Calculated density of states near the Fermi level, minimum optical phonon frequency, mean nearest-neighbour distance and band gap of crystals that contain beryllium

The table below lists 9 crystals that contain beryllium with their density of states near the Fermi level, minimum optical phonon frequency, mean nearest-neighbour distance and band gap. All values were calculated with PBEsol in the unnamed code.

| crystal | DOS within 0.2 eV of the Fermi level (states/eV per atom) | min. optical phonon at Γ (cm⁻¹) | mean nearest-neighbour distance (Å) | band gap (eV) |
|---|---|---|---|---|
| Be2Ge (antifluorite) | 0.1 | 365.86 | 2.3086 | 0.0 |
| MgBe3 (P-6m2) | 0.1 | 184.64 | 2.3416 | 0.0 |
| Be2Si (antifluorite) | 0.1 | 370.54 | 2.2774 | 0.0 |
| Be3Ga (P-6m2) | 0.2 | 69.80 | 2.2961 | 0.0 |
| Be3In (P-6m2) | 0.3 | 59.54 | 2.3797 | 0.0 |
| Be3Al (P-6m2) | 0.3 | 131.61 | 2.3105 | 0.0 |
| BeCu3Te4 (P-43m) | 0.6 | 63.27 | 2.4402 | 0.0 |
| Be2PtRu (P4/mmm) | 0.6 | 116.90 | 2.3979 | 0.0 |
| TaBe2 (cubic Laves) | 0.6 | 172.30 | 2.4201 | 0.0 |

Among these crystals, BeCu3Te4 has the largest mean nearest-neighbour distance (2.4402 Å) and Be2Si the smallest (2.2774 Å). On the whole, a larger mean nearest-neighbour distance goes with a higher density of states near the Fermi level in this table. Expect some exceptions. The tendency does not hold for MgBe3 and Be3Ga. The mean nearest-neighbour distance of MgBe3 is 2.3416 Å and that of Be3Ga is 2.2961 Å, but the density of states near the Fermi level of MgBe3 (0.1 states/eV per atom) is lower than that of Be3Ga (0.2 states/eV per atom). Do not expect a monotonic group trend in mean nearest-neighbour distance here. The series is Be3Al 2.3105 Å, Be3Ga 2.2961 Å, Be3In 2.3797 Å. As a rule, PBEsol underestimates band gaps relative to measurement.